Results for crystals of space group R3m: minimum direct gap and formation energy

For 8 crystals of space group R3m, the minimum direct gap and formation energy were calculated with r2SCAN, using VASP. The values are collected below. Mean atomic masses are given for comparison. They follow from the formula and are not an output of the calculations.

| crystal | minimum direct gap (eV) | mean atomic mass (u) | formation energy (eV/atom) |
|---|---|---|---|
| Cd5Te4Se | 0.82 | 115 | -0.5897 |
| Al4SbP3 | 1.10 | 40 | -0.5545 |
| InAlSb2 | 0.84 | 96 | -0.2347 |
| LaAlO3 | 4.12 | 43 | -3.3206 |
| Tl3AsSe3 | 1.00 | 132 | -0.3846 |
| ZnAl3GaCdO8 | 3.51 | 33 | -2.6019 |
| ScAlIn2N4 | 2.12 | 45 | -0.7985 |
| Ga7As6P | 1.07 | 69 | -0.4617 |

Sorting by minimum direct gap roughly sorts by mean atomic mass as well, but in the opposite direction. Compare LaAlO3 and Al4SbP3: the minimum direct gap is 4.12 eV for LaAlO3 and 1.10 eV for Al4SbP3, while the mean atomic mass is 43 u and 40 u. So here the larger minimum direct gap goes with the higher mean atomic mass.